The table lists 10 crystals of space group I4/mmm that contain phosphorus with their Debye temperature and density of states near the Fermi level. All values were calculated with PBEsol in VASP.

```
crystal,elastic Debye temperature (K),DOS within 0.2 eV of the Fermi level (states/eV per atom)
BaPd2P2,332,0.40
BaRh2P2,342,0.63
SrPd2P2,367,0.37
CaPd2P2,376,0.36
LiCu2P2,407,0.19
BaFe2P2,413,0.49
CaRh2P2,462,0.57
CaRu2P2,494,0.29
YNi2P2,524,0.30
CaNi2P2,541,0.43
```

- Do not look for a pattern between Debye temperature and density of states near the Fermi level here. The table shows none.
- Compare LiCu2P2 and BaFe2P2. The Debye temperature is nearly equal, 407 K against 413 K, but the density of states near the Fermi level is not: 0.19 states/eV per atom for LiCu2P2, 0.49 states/eV per atom for BaFe2P2.
- The Debye temperature ranges from 332 K for BaPd2P2 to 541 K for CaNi2P2.